### Effective electron mass, effective hole mass and minimum direct gap of crystals that contain gallium

Each row is one of 17 crystals that contain gallium. The columns give the effective electron mass, effective hole mass and minimum direct gap. These are calculated values, obtained with LDA in Quantum ESPRESSO 7.5. Structure relaxation was done with PBEsol prior to the calculations listed here.

```
crystal,structure,electron mass (mₑ),hole mass (mₑ),minimum direct gap (eV)
ScGaSi2O7,C2,0.652,2.1,4.1
Al2GaInO6,R3,0.302,1.8,3.3
AlGa2N3,Imm2,0.221,0.5,2.5
AlGaIn2O6,P-6m2,0.234,1.8,2.1
GaN,wurtzite,0.177,0.4,2.0
Sc2GaN3,P-3m1,0.385,0.6,1.9
GaInO3,P6_3/mmc,0.193,1.6,1.7
LiGaC,P6_3/mmc,0.259,0.4,1.7
GaP,zinc blende,0.305,0.2,1.7
YScGaN3,Imm2,0.345,0.6,1.5
ScGaInN3,Imm2,0.210,0.8,1.4
Al2Ga3InN6,P3m1,0.195,0.6,0.9
Ga4In3P7,R3m,0.078,0.2,0.6
AlGa2In3N6,P31m,0.095,0.3,0.6
AlGaCu2Se4,I-4,0.061,0.2,0.4
VGaO4,Cmmm,0.717,1.8,0.4
AlGa2InAs4,Pm,0.025,0.1,0.3
```

VGaO4 has the largest effective electron mass in the table, 0.717 mₑ. AlGa2InAs4 has the smallest effective electron mass, 0.025 mₑ. The table shows a trend. Where the effective hole mass is larger, the effective electron mass is mostly larger. One exception is GaInO3. It has a larger effective hole mass than GaP (1.6 mₑ against 0.2 mₑ), but its effective electron mass is smaller (0.193 mₑ against 0.305 mₑ). Of the crystals listed, 5 contain oxygen. On average their effective electron mass is 0.420 mₑ. The other crystals average 0.196 mₑ.